Using r2SCAN+D3(BJ) as implemented in the unnamed plane-wave code, the change in volume per atom and distance to the site's neighbours were calculated for 17 point defects in crystals that contain sulfur. The results are shown below.

```
crystal     crystal structure                      defect  change in volume (%)  mean distance to neighbours (Å)
ZnHg3Se2S2               Pmm2  Br-doped, cell of 32 atoms                  1.85                           2.8982
CdCu2SiS4              Pmn2_1  Se-doped, cell of 32 atoms                  1.04                           2.4304
HfSnS4                  P-3m1  In-doped, cell of 24 atoms                 −0.92                           2.6039
Zr2TeSe2S                P3m1  As-doped, cell of 36 atoms                  0.31                           2.6166
HfS3                   P2_1/m   I-doped, cell of 32 atoms                  1.29                           2.8927
Mo4Se3S5                 P3m1                      20% As                 −0.13                           2.5600
TiS2                CdI2 type  Sb-doped, cell of 27 atoms                  0.30                           2.8388
MoS2                 P6_3/mmc                    12.5% Cu                  0.69                           2.4083
WS2                  P6_3/mmc  Ag-doped, cell of 24 atoms                  2.34                           2.5332
CuSbS2                   Pnma  Pd-doped, cell of 32 atoms                  0.78                           2.3780
NbWSe2S2                 P3m1   P-doped, cell of 24 atoms                 −0.55                           2.4397
Cd2SeS                  P-4m2  As-doped, cell of 32 atoms                  0.60                           2.5772
ZnHgS2                 P6_3mc  In-doped, cell of 32 atoms                  1.00                           2.4889
NbS3                      P-1  Zr-doped, cell of 32 atoms                 −0.18                           2.6060
W4Se7S                     Pm   P-doped, cell of 24 atoms                 −1.10                           2.3958
LaGaS2O                  Pbcm   P-doped, cell of 40 atoms                  3.50                           2.2461
W2Se3S                   P3m1   P-doped, cell of 24 atoms                 −0.63                           2.4124
```

The distance to the site's neighbours ranges from 2.2461 Å for P-doped LaGaS2O up to 2.8982 Å for Br-doped ZnHg3Se2S2. The change in volume per atom does not follow the distance to the site's neighbours in any clear way for these crystals. Pd-doped CuSbS2 and P-doped W4Se7S have nearly the same distance to the site's neighbours (2.3780 Å and 2.3958 Å), but clearly different changes in volume per atom (0.78 % and −1.10 %).